### Computed outward shift of the neighbours, defect formation energy and maximum shift of a host atom of point defects in crystals that contain oxygen

We run PBE calculations in VASP 6.6.1 on 12 point defects in crystals that contain oxygen and collect their outward shift of the neighbours, defect formation energy and maximum shift of a host atom in the table below.

| crystal | crystal structure | defect | mean outward shift of neighbours (Å) | defect formation energy (eV) | max. shift of a host atom (Å) |
|---|---|---|---|---|---|
| MgZnSiO4 | Imma | Si-on-Zn antisite, cell of 28 atoms | 0.151 | 1.082 | 2.20 |
| Sr2HfTiO6 | I4/m | Ti-on-Hf antisite, cell of 40 atoms | -0.069 | 1.214 | 0.14 |
| Ta3NbO10 | Pm | O vacancy (site 2 of 10), cell of 27 atoms | 0.074 | 5.499 | 0.28 |
| NaInSO | Pmm2 | O vacancy, cell of 31 atoms | 0.082 | 3.383 | 0.32 |
| ZrHfO4 | Pmmn | O vacancy (site 3 of 4), cell of 47 atoms | -0.093 | 5.966 | 0.18 |
| YClO | P4/nmm | Cl vacancy, cell of 23 atoms | -0.037 | 3.917 | 0.18 |
| Ba2CuTeO2 | P4/mmm | O vacancy, cell of 23 atoms | 0.033 | 2.528 | 0.22 |
| K6Si2O7 | P2_1/c | K vacancy (site 2 of 3), cell of 29 atoms | 0.168 | 2.954 | 0.47 |
| BiSbAs2O10 | P-1 | Sb-on-As antisite, cell of 28 atoms | 0.173 | 0.525 | 0.20 |
| SnSiO4 | I4_1/amd | O vacancy, cell of 35 atoms | -0.215 | 4.454 | 0.53 |
| MgZnW2O8 | P2 | W vacancy (site 1 of 2), cell of 23 atoms | 0.207 | 17.148 | 0.31 |
| Li6BrClO2 | P4/mmm | O vacancy, cell of 29 atoms | 0.093 | 6.548 | 0.11 |

Maximum shift of a host atom goes up and down with no clear relation to outward shift of the neighbours in these crystals. The W vacancy in MgZnW2O8 has the largest outward shift of the neighbours in the table, 0.207 Å, and the O vacancy in SnSiO4 has the smallest, -0.215 Å.

We treat all defects as neutral, and we take their energies for atoms exchanged with the pure elements.